Defect formation energy, maximum shift of a host atom and outward shift of the neighbours in point defects in crystals that contain tungsten, computed values

This table holds the defect formation energy, maximum shift of a host atom and outward shift of the neighbours of 12 point defects in crystals that contain tungsten. The numbers come from SevenNet-0+D3(BJ) calculations run in SevenNet.

| crystal | crystal structure | defect | defect formation energy (eV) | max. shift of a host atom (Å) | mean outward shift of neighbours (Å) |
|---|---|---|---|---|---|
| WSe2 | P6_3/mmc | Se vacancy, cell of 23 atoms | 2.18 | 0.120 | 0.0 |
| WMoSe4 | P-6m2 | Se vacancy (next to 3 W), cell of 23 atoms | 3.14 | 0.135 | 0.0 |
| WMo2Se3S3 | Cm | S vacancy (site 1 of 3), cell of 26 atoms | 3.15 | 0.056 | 0.0 |
| W2Mo2SeS7 | Cm | W vacancy (next to 4 S and 2 Se), cell of 23 atoms | 4.63 | 0.410 | -0.1 |
| WMoTeSe3 | P3m1 | Se-on-Te antisite, cell of 24 atoms | -0.86 | 0.037 | 0.0 |
| WMoSeS3 | P3m1 | W-on-Mo antisite, cell of 24 atoms | 0.14 | 0.010 | 0.0 |
| W4Te3S5 | Pm | Te vacancy (site 1 of 3), cell of 23 atoms | 1.84 | 0.199 | 0.0 |
| W2Se3S | P3m1 | S vacancy, cell of 23 atoms | 3.60 | 0.106 | -0.1 |
| WMo3SeS7 | P3m1 | Mo-on-W antisite, cell of 48 atoms | -0.05 | 0.016 | 0.0 |
| WMoTe2S2 | P3m1 | Mo-on-W antisite, cell of 24 atoms | -0.27 | 0.048 | 0.0 |
| W2Mo2Se3S5 | Pm | Mo-on-W antisite (next to 4 S and 2 Se), cell of 24 atoms | -0.15 | 0.018 | 0.0 |
| W3MoSe5S3 | P3m1 | S vacancy (site 2 of 3), cell of 35 atoms | 3.47 | 0.142 | -0.1 |

The W-on-Mo antisite in WMoSeS3 has the smallest maximum shift of a host atom of all entries. The W vacancy in W2Mo2SeS7 has the largest maximum shift of a host atom. As a rule, a larger maximum shift of a host atom comes with a higher defect formation energy. There may be exceptions. Not all crystals follow it. The Te vacancy in W4Te3S5 has a larger maximum shift of a host atom than the S vacancy in W2Se3S, 0.199 Å versus 0.106 Å. Its defect formation energy, however, is lower: 1.84 eV versus 3.60 eV. The Se-on-Te antisite in WMoTeSe3 and the W-on-Mo antisite in WMoSeS3 are also an exception. The Se-on-Te antisite in WMoTeSe3 has the larger maximum shift of a host atom (0.037 Å against 0.010 Å). But its defect formation energy is lower: -0.86 eV against 0.14 eV.

Defect energies here refer to the pure elements as the source and sink of atoms. The defects are neutral.